This table collects 9 point defects in crystals that contain zinc. Their change in volume per atom and distance to the site's neighbours were calculated with VASP 6.6.1 at the PBE level.

| crystal | crystal structure | defect | change in volume (%) | mean distance to neighbours (Å) |
|---|---|---|---|---|
| Zn3CdO4 | P3m1 | 25% N | -0.908 | 2.006 |
| MgZn3O4 | P-4m2 | Ga-doped, cell of 32 atoms | 0.635 | 1.915 |
| ZnCo2S4 | spinel | Se-doped, cell of 28 atoms | 1.100 | 2.380 |
| HgZnTe2 | P3m1 | 11.1% Ga | 1.115 | 2.812 |
| ZnAl4CdO8 | F-43m | 12.5% Ge | 2.673 | 2.086 |
| ZnCd2TeSeS | Pmm2 | Sb-doped, cell of 24 atoms | 2.796 | 2.721 |
| ZnAu | CsCl type | 12.5% In | 2.978 | 2.885 |
| ZnS | R3m | 16.7% Ga | 3.820 | 2.498 |
| ZnCd2Hg3Se6 | Cm | 16.7% Cl | 10.198 | 3.118 |

At the upper end of the distance to the site's neighbours range is ZnCd2Hg3Se6 with 16.7% Cl, with 3.118 Å. At the lower end is Ga-doped MgZn3O4, with 1.915 Å. Crystals with a larger distance to the site's neighbours tend to have a larger change in volume per atom as well, though not in every case. One exception is HgZnTe2 with 11.1% Ga. Its distance to the site's neighbours is larger than that of ZnS with 16.7% Ga (2.812 Å against 2.498 Å), yet its change in volume per atom is smaller (1.115 % against 3.820 %).